**Table of lattice parameter c and volume per atom: crystals of space group Cmme that contain selenium**

Here are the lattice parameter c and volume per atom of 8 crystals of space group Cmme that contain selenium. None of these values is taken from experiment: each comes from my own PET-OMat-S calculation in UPET 0.3.1.

```
crystal    c (Å)  volume per atom (Å³)
LiSbSe2     8.09                23.486
ScGeSbSe4   8.08                25.300
Li3AuSe2    9.60                26.166
Li3AgSe2    8.93                26.568
CdSnSe      9.09                27.593
NaLi3Se2    9.72                29.140
HgSnSe      9.39                29.243
Li3TlSe2   10.76                32.320
```

In this table Li3TlSe2 has the largest lattice parameter c, 10.76 Å, and ScGeSbSe4 the smallest, 8.08 Å. Crystals with a larger lattice parameter c mostly have a larger volume per atom as well. Not every pair follows this. For Li3AuSe2 the lattice parameter c is 9.60 Å and for CdSnSe it is 9.09 Å, so Li3AuSe2 has the larger lattice parameter c, yet the volume per atom of Li3AuSe2, 26.166 Å³, is smaller than that of CdSnSe, 27.593 Å³.